The table lists 10 sheets that contain sulfur. For each crystal it gives the band gap, ionisation energy and electron affinity. All values were calculated with PBE in PySCF 2.15.1. All structures had been relaxed with PBE+D3(BJ) before this step.

| crystal | form | band gap (eV) | ionisation energy (eV) | electron affinity (eV) |
|---|---|---|---|---|
| WS2 | 5 layers | 1.0 | 4.93 | 3.9 |
| WMoS4 | single layer | 1.8 | 5.82 | 4.0 |
| Au2WS4 | 2 layers | 0.9 | 4.96 | 4.0 |
| Mo2Se3S | 2 layers | 1.2 | 5.30 | 4.1 |
| MoS2 | 4 layers | 0.9 | 5.18 | 4.2 |
| In2SeS | 2 layers | 1.2 | 5.84 | 4.6 |
| PtS2 | 3 layers | 0.6 | 5.22 | 4.6 |
| Hf3SeS5 | single layer | 1.2 | 6.37 | 5.2 |
| HfS2 | 4 layers | 1.2 | 6.49 | 5.3 |
| SnS2 | 2 layers | 1.4 | 7.01 | 5.6 |

The largest electron affinity belongs to SnS2, with 5.6 eV. The smallest belongs to WS2, with 3.9 eV. Crystals with a larger electron affinity mostly have a higher ionisation energy as well. This is a tendency, not a strict rule. MoS2 and WMoS4 go against this tendency. MoS2 has the larger electron affinity, 4.2 eV against 4.0 eV. Yet its ionisation energy is lower, 5.18 eV against 5.82 eV.